Calculated density and volume per atom for crystals that contain phosphorus

In this experiment 12 crystals that contain phosphorus were calculated with PBE in VASP, and their density and volume per atom are set out below. Mean atomic masses were obtained from the formulae rather than computed.

| crystal | density (g/cm³) | mean atomic mass (u) | volume per atom (Å³) |
|---|---|---|---|
| Li2ZrP2 (I4/mmm) | 3.741 | 33 | 14.83 |
| Al3P2 (P-6m2) | 2.632 | 29 | 18.03 |
| Mg3PN (Pm-3m) | 2.684 | 24 | 14.59 |
| Cr3BP (Pm-3m) | 4.753 | 40 | 13.82 |
| RbP3Te2 (P3m1) | 4.243 | 72 | 28.28 |
| Si5P (P6/mmm) | 2.907 | 29 | 16.32 |
| GaIn3P2 (P6/mmm) | 3.936 | 79 | 33.48 |
| Ga3AsP2 (P6_3mc) | 4.393 | 58 | 21.80 |
| LaP (rock salt) | 5.090 | 85 | 27.71 |
| InP (Pmma) | 4.957 | 73 | 24.42 |
| PN (P6_3/mmc) | 2.145 | 22 | 17.41 |
| Ca2P (antifluorite) | 2.305 | 37 | 26.69 |

No crystal in the table exceeds GaIn3P2 in volume per atom (33.48 Å³), and none falls below Cr3BP (13.82 Å³). The mean atomic mass and the volume per atom broadly go together: crystals whose mean atomic mass is higher mostly have a larger volume per atom.

A departure from this is found for Cr3BP and PN. Although the mean atomic mass of Cr3BP is higher (40 u versus 22 u), its volume per atom is smaller (13.82 Å³ versus 17.41 Å³). Ga3AsP2 and Ca2P likewise depart from the tendency. With 58 u against 37 u, Ga3AsP2 has the higher mean atomic mass, but its volume per atom (21.80 Å³) is smaller than that of Ca2P (26.69 Å³).